**Calculated density, effective hole mass and minimum optical phonon frequency of crystals that contain lead**

Using the unnamed code at the r2SCAN level, we have calculated the density, effective hole mass and minimum optical phonon frequency of 8 crystals that contain lead. The results are collected in the table below.

```
crystal     structure  density (g/cm³)  hole mass (mₑ)  min. optical phonon at Γ (cm⁻¹)
ZrAl2PbO6         R32            7.115            1.31                           −229.5
ZrTiPb2O6        I4/m            8.209            0.68                            −92.8
HgPbTe2           R3m            6.654            0.46                             10.2
Pb6TeSe5         P3m1            6.577            0.32                             19.4
ZnPbTeSe         P3m1            6.069            0.42                             22.0
ZrTi2Pb3O9         Cm            7.829            0.57                             34.6
CdPb2SeS2       P-3m1            7.342            0.48                             46.9
PbSb2O6         P-31m            6.853            0.68                             73.7
```

A higher density is, for the most part, accompanied by a larger effective hole mass. ZrTi2Pb3O9 and ZrAl2PbO6 run counter to this tendency. The density of ZrTi2Pb3O9 (7.829 g/cm³) exceeds that of ZrAl2PbO6 (7.115 g/cm³), whereas the effective hole mass of ZrTi2Pb3O9 (0.57 mₑ) is smaller than that of ZrAl2PbO6 (1.31 mₑ). Averaged over the 3 crystals that contain tellurium, the density is 6.433 g/cm³. For the other crystals the mean is 7.470 g/cm³.

Where a phonon frequency in the table is negative, it is to be read as imaginary. An imaginary frequency implies that this form of the structure is not stable.